Below are the defect formation energy and maximum shift of a host atom of 18 point defects in crystals that contain titanium, obtained from PET-OMat-S calculations in UPET.

| crystal | crystal structure | defect | defect formation energy (eV) | max. shift of a host atom (Å) |
|---|---|---|---|---|
| Ti4AlInC2 | P-6m2 | In interstitial, cell of 33 atoms | 2.13 | 1.0 |
| BaTiO3 | P4mm | Ti interstitial, −1% biaxial strain in the (001) plane, cell of 41 atoms | 3.67 | 0.6 |
| MgTiS3 | Cm | S vacancy (next to 3 Mg and 1 Ti), cell of 29 atoms | 1.44 | 0.6 |
| SrCaTi2O6 | I-42m | Li interstitial, cell of 41 atoms | 0.35 | 0.5 |
| Ti6Ni16Ge7 | Fm-3m | Ni interstitial, cell of 30 atoms | −0.33 | 0.5 |
| HfTi3O8 | P-4m2 | Ti vacancy (site 2 of 2), cell of 47 atoms | 14.65 | 0.4 |
| BaTiSi3O9 | P-6c2 | Ti interstitial, cell of 29 atoms | 3.43 | 0.4 |
| ZrHf2TiO8 | I-4 | Ti-on-Hf antisite (4-fold site), cell of 24 atoms | 1.67 | 0.2 |
| TiGa5Co | P4/mmm | Co-on-Ga antisite (12-fold site), cell of 28 atoms | −0.85 | 0.2 |
| Hf3TiC4 | C2/m | Hf vacancy (site 1 of 2), cell of 31 atoms | 9.07 | 0.1 |
| Ti4AlMo2Sn | R-3m | Sn-on-Mo antisite, cell of 32 atoms | 0.27 | 0.1 |
| ZrHfTiN3 | P2/m | Ti vacancy (site 1 of 2), cell of 23 atoms | 3.04 | 0.1 |
| HfTiCN | R3m | Hf vacancy, cell of 27 atoms | 5.19 | 0.1 |
| HfTi2NbN4 | P3m1 | Nb vacancy, cell of 31 atoms | 3.02 | 0.1 |
| ZrTiNbN3 | I4mm | Nb-on-Zr antisite, cell of 30 atoms | 1.64 | 0.1 |
| Ti | hcp | H interstitial, cell of 37 atoms | −0.52 | 0.0 |
| Ti2Al2RhRu3 | I-4m2 | Ru-on-Rh antisite, cell of 32 atoms | 0.78 | 0.0 |
| TiAl | P4/mmm | Ti-on-Al antisite, cell of 32 atoms | −0.03 | 0.0 |

No crystal in the table exceeds the Ti vacancy in HfTi3O8 in defect formation energy, at 14.65 eV, and none falls below the Co-on-Ga antisite in TiGa5Co, at −0.85 eV. The defect formation energy and the maximum shift of a host atom show no clear relation in this table. Splitting the table into the 6 crystals that contain hafnium and the rest gives a mean defect formation energy of 6.11 eV for the first group and 1.00 eV for the second.